Here are 10 crystals of three elements together with their maximum atomic spin moments. These values are calculated, not measured: the method is PBEsol+U, and the program is Quantum ESPRESSO 7.5. The structures used here were relaxed beforehand with PBEsol. Note the difference in kind here: the mean atomic mass comes from the formula alone, not from the calculations.

```
crystal	structure	max. spin moment of an atom (μB)	mean atomic mass (u)
ZrVS4	Pc	1.563	45.07
HfVS4	Pc	1.578	59.61
BaMnO3	P6_3mc	2.708	48.05
CrAuS2	R-3m	2.762	78.27
CrCuS2	R-3m	2.791	44.92
LiCrS2	P-3m1	2.864	30.76
NaCrS2	P-3m1	2.897	34.78
CrAgS2	P-3m1	2.920	56.00
CdFe2O4	I4_1/amd	3.924	41.16
Rb2MnTe2	Ibam	4.466	96.21
```

There is no obvious tendency linking maximum atomic spin moment and mean atomic mass among these crystals. Of all the crystals listed, Rb2MnTe2 has the largest maximum atomic spin moment, 4.466 μB, while ZrVS4 has the smallest, 1.563 μB.